### Computed ionisation energy, effective electron mass, effective hole mass and band gap for sheets that contain selenium

Calculations with LDA in GPAW 26.7.0 provided the ionisation energy, effective electron mass, effective hole mass and band gap of 6 sheets that contain selenium, which are listed in the table below. Before these calculations, all structures were relaxed with r2SCAN+D3(BJ).

```
crystal          form  ionisation energy (eV)  electron mass (mₑ)  hole mass (mₑ)  band gap (eV)
AlSe         5 layers                     5.0               0.366           0.836            1.2
Hf3SeS5      2 layers                     6.4               0.407           0.223            0.9
ZrSeS        2 layers                     6.1               0.545           0.204            0.6
Hf3Se5S      2 layers                     5.8               0.353           0.181            0.5
HfSe2        4 layers                     5.7               0.331           0.161            0.3
Zr2Se3S  single layer                     5.9               0.370           0.160            0.4
```

The ionisation energy and the effective electron mass tend to rise together: where the ionisation energy is higher, the effective electron mass is mostly larger too. The comparison of Hf3SeS5 with ZrSeS departs from the trend: the ionisation energy is 6.4 eV for Hf3SeS5 and 6.1 eV for ZrSeS, but the effective electron mass is 0.407 mₑ and 0.545 mₑ, so Hf3SeS5 has the smaller value.